The values below are maximum atomic spin moments of 15 crystals of space group F-43m, computed with PBE as implemented in PySCF 2.15.1. These calculations start from structures relaxed with another method, PBEsol. Mean atomic masses are taken from the formulas, while all other values are calculated.

| crystal | mean atomic mass (u) | max. spin moment of an atom (μB) |
|---|---|---|
| LaGdAu4 | 180.67 | 7.39 |
| LaGdPt4 | 179.41 | 7.13 |
| LaGdPd4 | 120.31 | 7.18 |
| EuCdCuPd | 108.58 | 6.95 |
| ErNi4Au | 99.83 | 2.66 |
| TbLuFe4 | 92.88 | 7.98 |
| LaLuFe4 | 89.54 | 2.23 |
| ErNi4Ag | 84.98 | 2.65 |
| LuYFe4 | 81.21 | 1.88 |
| TaVCo4 | 77.94 | 0.38 |
| FeCoRuSi | 60.98 | 2.95 |
| MnCoRuSi | 60.76 | 3.12 |
| BaSrMnWO6 | 55.97 | 4.67 |
| AlMo4S8 | 51.33 | 0.00 |
| RbKCrF6 | 32.28 | 1.99 |

As a tendency, the maximum atomic spin moment grows with the mean atomic mass across these crystals. LaLuFe4 has a higher mean atomic mass than BaSrMnWO6 (89.54 u against 55.97 u), yet its maximum atomic spin moment is smaller: 2.23 μB against 4.67 μB. A mean maximum atomic spin moment of 7.23 μB holds for the 3 crystals that contain gadolinium, and a mean of 3.12 μB for all others. These calculations do not show whether all of these crystals can be made, and some exist only on paper.